### Overview of density and volume per atom in crystals that contain carbon

This table collects 10 crystals that contain carbon. Their density and volume per atom were calculated with UPET at the PET-OMAD-S level. The mean atomic mass column needs no calculation of its own, since the formula fixes it.

| crystal | structure | density (g/cm³) | volume per atom (Å³) | mean atomic mass (u) |
|---|---|---|---|---|
| CaMg3C8 | Immm | 2.110 | 13.71 | 17.42 |
| Si2C | C2/m | 2.878 | 13.11 | 22.73 |
| MgGaP2C2 | Pmm2 | 2.951 | 16.88 | 30.00 |
| Si12SnC3 | I-4m2 | 3.072 | 16.62 | 30.74 |
| GeSiC2 | P6_3mc | 4.662 | 11.11 | 31.18 |
| V2CN | R-3m | 6.180 | 8.59 | 31.98 |
| Ge5C7 | P3m1 | 5.499 | 11.25 | 37.27 |
| Nb2CN | P-6m2 | 8.011 | 10.98 | 52.96 |
| TaMoC2 | R-3m | 11.831 | 10.56 | 75.23 |
| Ta4WMoC6 | P3m1 | 13.916 | 10.70 | 89.64 |

- Among the crystals in the table, MgGaP2C2 has the largest volume per atom at 16.88 Å³, and V2CN has the smallest at 8.59 Å³.
- Crystals with a higher density tend to have a smaller volume per atom, though not in every case.
- The trend does not hold for MgGaP2C2 and CaMg3C8. MgGaP2C2 has a higher density than CaMg3C8 (2.951 g/cm³ and 2.110 g/cm³). Its volume per atom of 16.88 Å³ is still larger than the 13.71 Å³ of CaMg3C8.
- Although MgGaP2C2 has the larger volume per atom, it is the denser of the two because its atoms are heavier on average, 30.00 u against 17.42 u for CaMg3C8.